**Band gap and density of selected crystals that contain calcium**

Calculated values of band gap and density are tabulated for 9 crystals that contain calcium. The method is PBE and the program CP2K 2026.2.

```
crystal	band gap (eV)	density (g/cm³)
Ca2As2O7 (C2/m)	3.12	3.426
Ca2NCl (P-3m1)	2.18	2.743
BaCa2As2 (Cmc2_1)	0.73	3.857
Ca2Pb (antifluorite)	0.61	4.176
Ca6SiGeO2 (Imm2)	0.17	2.886
Ca2TiRuO6 (I4/m)	0.00	4.621
CaZrNbPbO6 (F-43m)	0.00	6.304
SrCaCu2O4 (P4/mmm)	0.00	5.117
CaPd2P2 (I4/mmm)	0.00	6.092
```

There is a general tendency for the density to decrease as the band gap increases. BaCa2As2 and Ca6SiGeO2 go against this: BaCa2As2 has the larger band gap (0.73 eV against 0.17 eV), yet its density is higher (3.857 g/cm³ against 2.886 g/cm³). Densities from PBE are usually a little low, because the volumes it gives are slightly larger than measured.